Using MACE 0.3.16 with MACE-MPA-0, the shear modulus and volume per atom were calculated for 7 crystals of space group Cm that contain selenium, and the results are gathered in the table.

```
crystal      shear modulus (GPa)  volume per atom (Å³)
Ta3Se2S2                      60                18.500
MnZn5Te4Se2                   20                27.974
Zn2InAgSe4                    17                26.317
CdPb3Te2Se2                   16                31.086
MnCd5Te4Se2                   13                33.768
InCoAgSe3                     12                25.696
Li2GeSe3                       9                24.672
```

The volume per atom spans from 18.500 Å³ for Ta3Se2S2 up to 33.768 Å³ for MnCd5Te4Se2. For these crystals, the volume per atom and the shear modulus appear to vary independently of each other. The mean volume per atom is 30.943 Å³ among the 3 crystals that contain tellurium and 23.796 Å³ among the rest.